Films that contain tellurium compared by electron affinity and band gap

This table covers 17 films that contain tellurium. The electron affinity and band gap shown for each were calculated with PBE0@PBE, with GPAW as the code. We took structures that had already been relaxed with PBE.

```
crystal,crystal structure,film,electron affinity (eV),band gap (eV)
Tl2CdSnTe4(100),I-42m,13.0 Å,4.1,1.97
RuTe2(001),Pa-3,9.7 Å,4.0,1.73
CdGe2Te3(11-20),–,"13 Å, Cd at the surface",3.8,1.49
GeTe(11-20),R3m,12.7 Å,3.7,1.62
Cd3Te2Se(11-20),P3m1,9.2 Å,3.6,2.65
Cd2TeSe(11-20),P3m1,9.1 Å,3.6,2.82
Cd2TeS(11-20),R3m,6.7 Å,3.5,2.91
MgTe(10-10),P6_3mc,8.0 Å,3.1,3.44
SnPbTeSe(11-20),R3m,4.5 Å,3.1,2.36
MgZnTe2(11-20),P3m1,11.2 Å,3.0,3.46
CdTe(110),zinc blende,4.7 Å,2.9,3.36
ZnCdTe2(11-20),R3m,4.5 Å,2.8,3.55
Zn3TeSeS(11-20),P3m1,4.1 Å,2.6,4.20
Mg3TeSeS(11-20),P3m1,4.3 Å,2.6,4.49
Na2Bi2TeS3(010),Cm,4.2 Å,2.3,3.50
Na2Te(010),Pnma,4.8 Å,1.6,3.12
KNaTe(001),Pnma,14.1 Å,1.3,3.19
```

For the electron affinity, the range runs from 1.3 eV for KNaTe(001) up to 4.1 eV for Tl2CdSnTe4(100). On the whole, the band gap goes down as the electron affinity goes up: where the electron affinity is larger, the band gap is mostly smaller. The trend does not hold for ZnCdTe2(11-20) and KNaTe(001). The electron affinity is 2.8 eV for ZnCdTe2(11-20) and 1.3 eV for KNaTe(001), while the band gap is 3.55 eV for ZnCdTe2(11-20), which is larger than the 3.19 eV of KNaTe(001).